Each row of the table belongs to one of 11 point defects in crystals that contain tellurium and shows its density of states near the Fermi level, change in volume per atom and distance to the site's neighbours, as VASP 6.6.1 calculates them with PBE+D3(BJ).

```
crystal     crystal structure                                                defect  DOS within 0.4 eV of the Fermi level (states/eV per atom)  change in volume (%)  mean distance to neighbours (Å)
PtTeSe                   P3m1                                               16.7% P                                                        0.3                -1.668                             2.45
W3MoTe8                    Pm                                              6.25% As                                                        0.3                -1.583                             2.62
HfPtTeSe3                P3m1       16.7% P, −1% biaxial strain in the (0001) plane                                                        0.3                -1.350                             2.40
Pt4Te4Se3S               P3m1                                              8.33% As                                                        0.3                -0.938                             2.53
VWTe2S2                 P-6m2                                                25% Sb                                                        0.4                -0.821                             2.82
Pt2Te2SeS                P3m1                             P-doped, cell of 24 atoms                                                        0.3                -0.310                             2.47
NbWTe2Se2                P3m1                            As-doped, cell of 24 atoms                                                        0.5                -0.161                             2.55
In2Te3                   R-3m                            Bi-doped, cell of 35 atoms                                                        0.4                 0.027                             3.14
CuTe                     Pmmn                                              6.25% Bi                                                        0.4                 0.225                             2.81
ScVTe2Se2               P-6m2                             P-doped, cell of 24 atoms                                                        0.6                 0.770                             2.36
IrTe2                    C2/m  12.5% Al, +0.75% biaxial strain in the (11-20) plane                                                        0.5                 1.124                             2.78
```

In most cases, a crystal with a higher density of states near the Fermi level also shows a larger change in volume per atom. Compare As-doped NbWTe2Se2 with CuTe with 6.25% Bi: the density of states near the Fermi level is 0.5 states/eV per atom for As-doped NbWTe2Se2 and 0.4 states/eV per atom for CuTe with 6.25% Bi, while the change in volume per atom is -0.161 % and 0.225 %. So the crystal with the higher density of states near the Fermi level here has the smaller change in volume per atom. The smallest change in volume per atom belongs to PtTeSe with 16.7% P (-1.668 %), the largest change in volume per atom to IrTe2 with 12.5% Al (1.124 %). On average, the change in volume per atom is -1.067 % for the 4 crystals that contain platinum and -0.060 % for the rest.